### Formation energy, elastic constant C11 and shear modulus for a set of crystals that contain antimony

Here we look at 9 crystals that contain antimony. For each one, the formation energy, elastic constant C11 and shear modulus were calculated with PBEsol, using VASP 6.6.1.

```
crystal      structure  formation energy (eV/atom)  C11 (GPa)  shear modulus (GPa)
ScPb2SbO6       P4/mmm                     -1.9101        265                 85.3
MgSiSbN           P3m1                     -0.3681        131                 26.8
Al2Ga2Sb3As      P-4m2                     -0.1396        103                 31.5
Ga3InSb3As        P3m1                     -0.0960         87                 26.8
AlIn2Sb3         P-3m1                      0.0125         77                 12.3
BaMg2Sb2         P-3m1                     -0.7806         75                 25.8
InAlSb2          I-42d                     -0.0934         71                 24.8
KNa2Sb         Heusler                     -0.4367         33                 13.8
K3SbTe4          I-43m                     -0.6193         25                  4.0
```

The highest elastic constant C11 in this table is that of ScPb2SbO6, 265 GPa, while the lowest is that of K3SbTe4, 25 GPa. The shear modulus and the elastic constant C11 tend to rise together in this table, although not without exception. Compare InAlSb2 with AlIn2Sb3. Although InAlSb2 has the higher shear modulus of the two (24.8 GPa and 12.3 GPa), its elastic constant C11 of 71 GPa is lower than the 77 GPa of AlIn2Sb3.